Calculated formation energy and mean nearest-neighbour distance of crystals of three elements

The table below lists the formation energy and mean nearest-neighbour distance of 8 crystals of three elements, as I calculated them with PBE+D3(BJ) in GPAW 26.7.0. The mean atomic mass is listed for reference and follows from the formula alone.

| crystal | structure | formation energy (eV/atom) | mean atomic mass (u) | mean nearest-neighbour distance (Å) |
|---|---|---|---|---|
| HfVCl8 | P2 | -1.5799 | 51.3 | 2.314 |
| TiReS4 | P-6m2 | -0.8636 | 60.4 | 2.404 |
| MgCd3S4 | Amm2 | -0.9008 | 61.2 | 2.484 |
| ReW3Se8 | P-6m2 | -0.4415 | 114.1 | 2.531 |
| Zr3TiSe8 | Pmm2 | -1.1426 | 79.4 | 2.560 |
| Pt2TeSe3 | P3m1 | -0.3653 | 125.8 | 2.597 |
| CdSnAs2 | R3m | -0.0160 | 95.2 | 2.608 |
| TiNbI8 | C2 | -0.9174 | 115.6 | 2.691 |

Of the crystals listed, TiNbI8 has the largest mean nearest-neighbour distance (2.691 Å) and HfVCl8 the smallest mean nearest-neighbour distance (2.314 Å). Where the mean nearest-neighbour distance is larger, the mean atomic mass tends to be higher too. I note Zr3TiSe8 and ReW3Se8 as one departure from the rule. The mean nearest-neighbour distance of Zr3TiSe8 (2.560 Å) is larger than that of ReW3Se8 (2.531 Å), and still its mean atomic mass, 79.4 u, is lower than 114.1 u. The crystals Pt2TeSe3 and CdSnAs2 have nearly the same mean nearest-neighbour distance (2.597 Å and 2.608 Å), but their mean atomic mass differs clearly: 125.8 u against 95.2 u.